## Computed Poisson's ratio, estimated Vickers hardness, Debye temperature and lattice parameter a for crystals of space group P3m1 that contain phosphorus

Each of the 7 crystals of space group P3m1 that contain phosphorus below is given with its Poisson's ratio, estimated Vickers hardness, Debye temperature and lattice parameter a. These were calculated with PET-OMAD-S+D3(BJ) in UPET.

```
crystal     Poisson's ratio  estimated Vickers hardness (GPa)  elastic Debye temperature (K)  a (Å)
Al3AsPN               0.331                                 6                         438.54  3.610
Al3In5P4N4            0.345                                 5                         343.02  3.667
AlGeP                 0.277                                 6                         418.54  3.874
Ga6As5P               0.269                                 6                         324.26  3.921
AlGaIn4P6             0.308                                 5                         315.96  4.006
AlIn2P3               0.308                                 5                         327.29  4.019
AlIn2AsP2             0.312                                 5                         298.25  4.059
```

Most pairs of crystals follow one pattern. The one with the larger lattice parameter a has the lower Debye temperature. An exception is AlGeP. It has a larger lattice parameter a than Al3In5P4N4 (3.874 Å and 3.667 Å), yet a higher Debye temperature (418.54 K and 343.02 K). The lattice parameter a is largest for AlIn2AsP2 (4.059 Å) and smallest for Al3AsPN (3.610 Å).